## Density of states near the Fermi level and work function in a set of films with (001) faces that contain carbon

For 8 films with (001) faces that contain carbon, I computed the density of states near the Fermi level and work function with SIESTA at the PBE level, and the results are collected in the following table. I took the structures from an earlier relaxation with PBEsol.

| crystal | crystal structure | film | DOS within 0.2 eV of the Fermi level (states/eV per atom) | work function (eV) |
|---|---|---|---|---|
| Zr2Ta3C5(001) | – | 11 Å, Zr at the surface | 0.3 | 2.76 |
| Mo2C(001) | Pbcn | 5.2 Å | 0.7 | 3.27 |
| TaNbC2(001) | – | 9 Å, Nb at the surface | 0.4 | 3.30 |
| TaC(001) | – | 11 Å, Ta at the surface | 0.3 | 3.44 |
| Ta3Nb2C5(001) | – | 11 Å, Nb at the surface | 0.3 | 3.47 |
| TiC(001) | rock salt | 4.3 Å | 0.2 | 3.66 |
| TiTaC2(001) | – | 9 Å, Ti at the surface | 0.3 | 3.88 |
| Fe2C(001) | Pnnm | 5.6 Å | 0.8 | 4.15 |

Among these crystals, the work function reaches its maximum of 4.15 eV for Fe2C(001) and its minimum of 2.76 eV for Zr2Ta3C5(001). The work function does not follow the density of states near the Fermi level in any evident way here.